# Films with (110) faces: electron affinity, band gap and ionisation energy

For 9 films with (110) faces, electron affinity, band gap and ionisation energy were calculated with PBE using VASP. The results are listed below. The calculations used structures previously relaxed with PBEsol.

| crystal | crystal structure | film | electron affinity (eV) | band gap (eV) | ionisation energy (eV) |
|---|---|---|---|---|---|
| HgTe(110) | – | 12 Å, Te at the surface | 4.4 | 0.407 | 4.790 |
| InN(110) | – | 11 Å, In at the surface | 4.8 | 0.440 | 5.216 |
| In2AsP(110) | I-42d | 8.4 Å | 4.0 | 1.094 | 5.045 |
| CuCl(110) | zinc blende | 16.9 Å | 3.9 | 1.433 | 5.369 |
| C(110) | diamond | 15.1 Å, H-capped | 1.0 | 1.997 | 2.990 |
| SiGe(110) | zinc blende | 3.9 Å, H-capped | 2.8 | 2.161 | 4.971 |
| AlN(110) | zinc blende | 7.7 Å | 3.2 | 2.302 | 5.468 |
| ZnS(110) | zinc blende | 11.4 Å | 3.6 | 2.456 | 6.016 |
| ZnF2(110) | rutile | 10.0 Å | 4.9 | 3.059 | 7.992 |

Crystals with a higher ionisation energy mostly have a larger band gap as well. An exception: InN(110) has an ionisation energy of 5.216 eV against 2.990 eV for C(110), so the higher value, but a band gap of 0.440 eV against 1.997 eV, which is smaller. With almost equal ionisation energy (5.045 eV, 4.971 eV), In2AsP(110) and SiGe(110) still differ in band gap, at 1.094 eV and 2.161 eV. Values of band gap range from 0.407 eV for HgTe(110) to 3.059 eV for ZnF2(110).